For 11 crystals that contain yttrium, we calculated Debye temperature and Young's modulus with PET-OMat-S in UPET. The results are in the table. Mean atomic masses come from the formulas, not from the calculations.

| crystal | structure | mean atomic mass (u) | elastic Debye temperature (K) | Young's modulus (GPa) |
|---|---|---|---|---|
| YIn3 | Cu3Au type | 108.34 | 181.1 | 48.16 |
| YVPb2O6 | Amm2 | 65.02 | 227.0 | 52.80 |
| CeY | R-3m | 114.51 | 200.4 | 54.80 |
| LaYRh2As2 | Imm2 | 97.25 | 209.2 | 62.90 |
| YGaIn3N5 | R3m | 57.31 | 342.9 | 107.64 |
| Y4MnFe3Si4 | P-4m2 | 57.54 | 382.3 | 122.46 |
| Y2TiCuO6 | P2_1/m | 38.52 | 508.9 | 172.60 |
| Y2Al3GaN6 | P1 | 34.38 | 582.5 | 194.05 |
| YScIn2N4 | C2 | 52.44 | 526.7 | 234.76 |
| YSc3AlInN6 | Cm | 37.47 | 648.3 | 259.78 |
| YScAlN3 | P3m1 | 33.81 | 682.5 | 266.62 |

Crystals with a higher Debye temperature mostly have a higher Young's modulus as well. Compare YVPb2O6 and CeY. YVPb2O6 has a higher Debye temperature (227.0 K, against 200.4 K for CeY), but a lower Young's modulus (52.80 GPa, against 54.80 GPa). Of all crystals here, YScAlN3 has the highest Young's modulus (266.62 GPa) and YIn3 the lowest Young's modulus (48.16 GPa).